Calculations with LDA in Quantum ESPRESSO 7.5 give the densities of states near the Fermi level of the 7 crystals that contain vanadium shown in the table. The crystal structures were relaxed beforehand with PBEsol. The mean atomic mass follows from the formula alone and is not computed.

```
crystal          DOS within 0.2 eV of the Fermi level (states/eV per atom)  mean atomic mass (u)
Ta3V2N5 (P-6m2)                                                      0.129                  71.5
V8Cr (I4/mmm)                                                        1.588                  51.1
VCoO4 (Cmmm)                                                         0.498                  29.0
Hf2V2N3 (R3m)                                                        0.389                  71.6
V2C (CdI2 type)                                                      0.563                  38.0
TaVC2 (P4/mmm)                                                       0.492                  64.0
VO2 (rutile)                                                         0.652                  27.6
```

Crystals with a higher density of states near the Fermi level tend to have a lower mean atomic mass. Compare V8Cr and VCoO4: the density of states near the Fermi level is 1.588 states/eV per atom for V8Cr and 0.498 states/eV per atom for VCoO4, so V8Cr has the higher density of states near the Fermi level. Its mean atomic mass, however, is higher: 51.1 u against 29.0 u. The density of states near the Fermi level hardly separates VCoO4 (0.498 states/eV per atom) from TaVC2 (0.492 states/eV per atom). The mean atomic mass does: 29.0 u against 64.0 u.